# Minimum direct gap, ionisation energy and electron affinity across a set of films with (11-20) faces

For this exercise we calculated the minimum direct gap, ionisation energy and electron affinity of 8 films with (11-20) faces with HSE06, using VASP, and collected the results in the table. Each crystal structure was first relaxed with PBE, and the calculations started from these geometries.

\begin{tabular}{lrrrrr}
\hline
crystal & crystal structure & film & minimum direct gap (eV) & ionisation energy (eV) & electron affinity (eV) \\
\hline
Hg2TeSe(11-20) & P3m1 & 6.9 Å & 1.6 & 5.9 & 4.23 \\
BeTe(11-20) & wurtzite & 12.0 Å & 3.0 & 5.8 & 2.80 \\
GeSnTeSe(11-20) & R3m & 10.6 Å & 1.0 & 5.0 & 4.09 \\
AlGa2SbAs2(11-20) & P3m1 & 4.2 Å & 2.2 & 5.6 & 3.47 \\
Mg2SeS(11-20) & R3m & 10.3 Å & 3.8 & 6.8 & 3.03 \\
LiInTe2(11-20) & P3m1 & 9.2 Å & 1.8 & 6.0 & 4.20 \\
KYS2(11-20) & R-3m & 8.1 Å & 3.5 & 5.3 & 1.80 \\
Si3Sn(11-20) & R3m & 12.2 Å, H-capped & 1.5 & 4.9 & 3.40 \\
\hline
\end{tabular}

Crystals with a larger electron affinity mostly have a smaller minimum direct gap, although this is a tendency rather than a strict rule. The tendency does not hold for Hg2TeSe(11-20) and GeSnTeSe(11-20). The electron affinity of Hg2TeSe(11-20) is larger, 4.23 eV against 4.09 eV, but its minimum direct gap, 1.6 eV, is larger than that of GeSnTeSe(11-20), 1.0 eV. One more exception: the electron affinity is larger for LiInTe2(11-20) (4.20 eV) than for Si3Sn(11-20) (3.40 eV), but the minimum direct gap of LiInTe2(11-20), 1.8 eV, is larger than the 1.5 eV found for Si3Sn(11-20).